# Table of outward shift of the neighbours, defect formation energy and maximum shift of a host atom for point defects in crystals that contain silicon

We calculated the outward shift of the neighbours, defect formation energy and maximum shift of a host atom of 9 point defects in crystals that contain silicon. The method was PET-MAD-S 1.6, and the program was UPET. The results are in the table.

| crystal | crystal structure | defect | mean outward shift of neighbours (Å) | defect formation energy (eV) | max. shift of a host atom (Å) |
|---|---|---|---|---|---|
| TaSiC2 | P3m1 | Si vacancy (site 1 of 3), cell of 35 atoms | 0.4 | 3.75 | 0.440 |
| Si6GeC5 | Pmm2 | Ge-on-C antisite (site 3 of 3), cell of 48 atoms | 0.3 | 3.39 | 0.268 |
| ThOsSi3 | I4mm | Th-on-Os antisite, cell of 25 atoms | 0.3 | 4.57 | 1.569 |
| Cd3Os4Si3 | C2/m | Cd-on-Os antisite (next to 5 Cd, 4 Os and 4 Si), cell of 30 atoms | 0.1 | 0.12 | 0.189 |
| Si2GeC | P3m1 | Ge-on-Si antisite (4-fold site), cell of 36 atoms | 0.0 | 0.56 | 0.064 |
| Pt3IrSi4 | Pm | Si-on-Pt antisite (site 3 of 3), cell of 32 atoms | 0.0 | 2.95 | 0.231 |
| TiSi | Pnma | Si vacancy, cell of 31 atoms | 0.0 | 2.34 | 0.151 |
| NbPd2MoSi2 | Pmn2_1 | Si-on-Nb antisite, cell of 24 atoms | 0.0 | 2.40 | 0.153 |
| SiGe | P6_3mc | Ge vacancy (site 2 of 2), cell of 31 atoms | -0.2 | 3.05 | 0.304 |

Defect formation energy and maximum shift of a host atom tended to rise together. A higher defect formation energy usually came with a larger maximum shift of a host atom. An exception appeared with the Si vacancy in TiSi. Its defect formation energy of 2.34 eV exceeded the 0.12 eV of the Cd-on-Os antisite in Cd3Os4Si3. Its maximum shift of a host atom of 0.151 Å was nonetheless smaller than that of the Cd-on-Os antisite in Cd3Os4Si3, which was 0.189 Å. The highest defect formation energy belonged to the Th-on-Os antisite in ThOsSi3. It came to 4.57 eV. The lowest belonged to the Cd-on-Os antisite in Cd3Os4Si3, at 0.12 eV.

Neutral defects were used. Each energy counted atoms as exchanged with the pure elements.